### Computed values for crystals of three elements: band gaps

Calculations with LDA in Elk 10.4.9 gave the band gaps shown here. The set covers 12 crystals of three elements. A note on structures. These were relaxed with PBE+D3(BJ) before the calculations here. Do not count the mean atomic mass among the results. You can work it out from the formula.

| crystal | structure | mean atomic mass (u) | band gap (eV) |
|---|---|---|---|
| ZrSeS | P3m1 | 67.4 | 0.322 |
| MgPbO2 | P4mm | 65.9 | 1.616 |
| LiBiO2 | P4mm | 62.0 | 1.496 |
| MoTeSe | P-6m2 | 100.8 | 0.569 |
| W2Se3S | P3m1 | 106.1 | 0.744 |
| NbMoSe4 | P-6m2 | 84.1 | 0.000 |
| TiSeS | P3m1 | 53.0 | 0.000 |
| TaSbCl | P3m1 | 112.7 | 0.000 |
| NbPI | P3m1 | 83.6 | 0.000 |
| Hf3Se5S | P3m1 | 106.9 | 0.155 |
| HfSeS | P3m1 | 96.5 | 0.398 |
| Mo4Se3S5 | P3m1 | 65.1 | 0.488 |

Here is a simple series: TiSeS 0.000 eV, ZrSeS 0.322 eV, HfSeS 0.398 eV. Going down the group, the band gap increases every time. Look at the mean atomic mass and band gap columns side by side. No clear trend appears in this set. Take MgPbO2 and Mo4Se3S5. By mean atomic mass they are almost twins, at 65.9 u and 65.1 u. By band gap they differ clearly, at 1.616 eV and 0.488 eV.